# Calculated minimum optical phonon frequency and minimum direct gap for crystals that contain potassium

Listed below are 16 crystals that contain potassium together with their minimum optical phonon frequency and minimum direct gap, as obtained from calculations with PBE in the unnamed code.

\begin{tabular}{lrr}
\hline
crystal & min. optical phonon at Γ (cm⁻¹) & minimum direct gap (eV) \\
\hline
K2NaGaAs2 (Ibam) & 69 & 0.80 \\
KAgPdBr4 (Pmmm) & -36 & 0.98 \\
KLuTi2O6 (Amm2) & -76 & 2.90 \\
K4VSbO6 (P3) & -114 & 1.81 \\
KTi2AlO6 (P4/mmm) & -335 & 1.26 \\
KYZr2O6 (Amm2) & -63 & 4.16 \\
K2PtC2 (P-3m1) & 52 & 0.95 \\
KLiTa2O6 (R32) & -165 & 2.56 \\
KTcO4 (I4\_1/a) & 63 & 3.43 \\
K2SnBr6 (Fm-3m) & -32 & 1.22 \\
KLaTi2O6 (P4/mmm) & -122 & 2.06 \\
KLiPdBr4 (Pmmm) & -147 & 0.95 \\
K2SnPbBr6 (P4/mmm) & -52 & 1.04 \\
K4NbSbO6 (P3) & 53 & 2.89 \\
RbK5S6 (Amm2) & 67 & 1.73 \\
KBiO2 (R-3m) & -73 & 1.72 \\
\hline
\end{tabular}

The crystals K2NaGaAs2 and KTi2AlO6 mark the two ends of the range in minimum optical phonon frequency, with 69 cm⁻¹ and −335 cm⁻¹, respectively. The minimum optical phonon frequency and the minimum direct gap do not appear to be related in any systematic way for these crystals. The crystals K2PtC2 and K4NbSbO6 have nearly the same minimum optical phonon frequency (52 cm⁻¹ and 53 cm⁻¹) but clearly different values of minimum direct gap (0.95 eV and 2.89 eV). A comparison of group means shows that the 3 crystals that contain titanium average −178 cm⁻¹ in minimum optical phonon frequency, and the others −29 cm⁻¹.

Negative entries in the phonon frequency table represent imaginary frequencies. Their presence shows that the structure, as given, is not stable.